Crystals of space group Pmm2: density and volume per atom

The table below gives the density and volume per atom of 15 crystals of space group Pmm2, calculated with PBEsol in the unnamed code. Mean atomic masses are derived from the formulas and are not outputs of the calculations.

```
crystal     mean atomic mass (u)  density (g/cm³)  volume per atom (Å³)
SnPbTe2                      145            7.469                 32.30
CdPbSeS                      108            5.727                 31.22
PbSnS2                        98            6.509                 24.88
Ba2MgInGe2                    93            5.108                 30.29
Ge11Sn5                       87            5.477                 26.39
TaMoC2                        75           11.654                 10.72
TaNb3P4                       73            7.577                 15.99
Sr2AlGaGe2                    70            4.716                 24.48
Ba2SrHf3O9                    69            8.125                 14.19
Zn6Te2SeS3                    69            5.074                 22.44
AlCu6Sn                       66            8.483                 12.89
Ba2HfTiO6                     60            7.296                 13.59
Zn3CdS4                       55            4.432                 20.46
Si7C                          26            2.528                 17.13
BC2N                          12            3.479                  5.83
```

As a rule, the mean atomic mass is higher where the volume per atom is larger, though the trend is not strict. The trend does not hold for Zn3CdS4 and TaMoC2. Although Zn3CdS4 has a larger volume per atom (20.46 Å³ versus 10.72 Å³), its mean atomic mass is lower, at 55 u compared with 75 u.

Si7C and AlCu6Sn also run against the tendency: Si7C has the larger volume per atom (17.13 Å³ against 12.89 Å³), yet its mean atomic mass is lower (26 u against 66 u). The volume per atom ranges from 5.83 Å³ for BC2N to 32.30 Å³ for SnPbTe2. On average, the volume per atom is 29.47 Å³ for the 3 crystals that contain lead, and 17.87 Å³ for the rest.

Some of these crystals exist only on paper, and calculations of this kind do not show which of them can be made.